# A table of Drude plasma energy, lattice parameter a and Fermi velocity for crystals of space group Pmm2 that contain carbon

Here we have calculated the Drude plasma energy, lattice parameter a and Fermi velocity for 14 crystals of space group Pmm2 that contain carbon, using r2SCAN as the method and the unnamed code as the program, and collected the results in a table.

```
crystal  Drude plasma energy (eV)  a (Å)  mean Fermi velocity (×10⁵ m/s)
NbVCN                       4.199  2.761                            2.77
VWC2                        4.905  2.762                            2.94
TiWC2                       4.285  2.783                            2.83
VWSiC                       3.443  2.784                            2.87
TiNbCN                      3.796  2.786                            2.78
TiTaCN                      3.785  2.794                            2.81
W2SiC                       3.738  2.838                            3.45
TiWSiC                      3.772  2.840                            2.73
NbWC2                       4.984  2.851                            3.69
TaWC2                       5.061  2.852                            3.72
TaWSiC                      4.231  2.860                            4.19
Ta2SiC                      3.880  2.894                            3.38
WMoSiC                      4.181  2.925                            3.93
Mo2SiC                      4.377  2.939                            4.04
```

Reading down the column, we find that the lattice parameter a is largest for Mo2SiC, at 2.939 Å, and smallest for NbVCN, at 2.761 Å. As a rule of thumb for this table, a larger lattice parameter a mostly comes with a higher Fermi velocity, even if not every pair of crystals follows it. Not every pair follows the trend, however. TiWSiC has a larger lattice parameter a than VWC2, with 2.840 Å compared with 2.762 Å, but its Fermi velocity of 2.73 ×10⁵ m/s is lower than the 2.94 ×10⁵ m/s of VWC2. Two crystals can be alike in one property and quite different in another. W2SiC and TiWSiC have nearly the same lattice parameter a, 2.838 Å and 2.840 Å, but their Fermi velocity differs clearly, at 3.45 ×10⁵ m/s and 2.73 ×10⁵ m/s. If we separate the crystals that contain vanadium from the others, we find a mean lattice parameter a of 2.769 Å for these 3 and 2.851 Å for the remaining ones. Going down a group of the periodic table, the lattice parameter a grows steadily in the series VWC2 2.762 Å, NbWC2 2.851 Å, TaWC2 2.852 Å.